### Table of band gap and ionisation energy for films with (0001) faces

In this round I calculated band gap and ionisation energy for 10 films with (0001) faces using GPAW 26.7.0 with HSE06@PBE, and I list the values here. The starting point was a set of structures relaxed earlier with r2SCAN.

| crystal | crystal structure | film | band gap (eV) | ionisation energy (eV) |
|---|---|---|---|---|
| In2O3(0001) | R-3c | 7.3 Å | 2.96 | 7.6 |
| SnO2(0001) | P3_221 | 10.4 Å | 3.45 | 8.7 |
| GeO2(0001) | P3_221 | 7.6 Å | 4.63 | 9.6 |
| SiGe(0001) | P-6m2 | 6.5 Å, H-capped | 1.68 | 4.9 |
| MgSiO3(0001) | R-3 | 4.6 Å | 4.67 | 5.7 |
| Si2Ge2Br(0001) | – | 13 Å, H-capped, Br at the surface | 1.07 | 5.7 |
| Na3Sb(0001) | P6_3/mmc | 14.3 Å | 1.08 | 3.1 |
| SiO2(0001) | P3_221 | 12.7 Å | 5.80 | 9.7 |
| ZnSnO3(0001) | R-3 | 4.7 Å | 4.20 | 8.0 |
| Lu2S3(0001) | R-3c | 12.0 Å | 3.42 | 7.9 |

Broadly, a crystal with a larger band gap also has a higher ionisation energy in these results. The trend fails for MgSiO3(0001) and SnO2(0001). MgSiO3(0001) leads in band gap, 4.67 eV to 3.45 eV, and yet its ionisation energy of 5.7 eV is lower than the 8.7 eV of SnO2(0001). The band gap ranges from 1.07 eV for Si2Ge2Br(0001) to 5.80 eV for SiO2(0001). Among the crystals that contain oxygen, 6 in all, the band gap averages 4.29 eV, against 1.81 eV for the others.